Outward shift of the neighbours and defect formation energy of selected point defects in crystals that contain phosphorus

The table lists the outward shift of the neighbours and defect formation energy of 16 point defects in crystals that contain phosphorus, calculated at the SevenNet-0 level with SevenNet.

```
crystal	crystal structure	defect	mean outward shift of neighbours (Å)	defect formation energy (eV)
Li2Fe2AsP	P4mm	As vacancy, cell of 23 atoms	0.1	3.2
GaInP2	P-4m2	In vacancy, cell of 31 atoms	-0.4	2.7
Ga4As3P	I-42m	Ga-on-As antisite (site 1 of 2), cell of 32 atoms	0.0	1.3
In3SbAsP	Pm	As vacancy (site 2 of 2), cell of 23 atoms	-0.4	1.6
Al5SbAs3P	R3m	Sb-on-As antisite (site 2 of 3), cell of 70 atoms	0.2	0.7
Ta2Nb4AsP5	Cm	As-on-P antisite (site 2 of 5), cell of 36 atoms	0.1	0.8
Al4Ga3AsP6	R3m	Ga-on-Al antisite (site 3 of 4), cell of 56 atoms	0.0	0.5
Al5As2P3	R3m	P vacancy (site 3 of 3), cell of 29 atoms	-0.3	3.8
In2AsP	R3m	P-on-As antisite, cell of 28 atoms	-0.1	0.0
GaInSbP	Pmm2	P-on-Sb antisite, −1.6% biaxial strain in the (001) plane, cell of 32 atoms	-0.2	-0.3
GaP	R-3m	P vacancy, cell of 27 atoms	-0.2	1.7
GaAlP2	I-42d	Ga-on-Al antisite, cell of 32 atoms	0.0	0.5
In4SbAs2P	P3m1	As-on-Sb antisite, cell of 32 atoms	-0.1	-0.3
NbP	I4_1md	Nb vacancy, cell of 35 atoms	0.0	2.2
Al2SbP	P-4m2	Al-on-P antisite, cell of 32 atoms	0.2	2.4
NaLiAsPN4	I-4	Li vacancy, cell of 31 atoms	0.1	3.2
```

Within this table, no clear relation between the outward shift of the neighbours and the defect formation energy is apparent. All defects are neutral, and their energies refer to the exchange of atoms with the pure elements.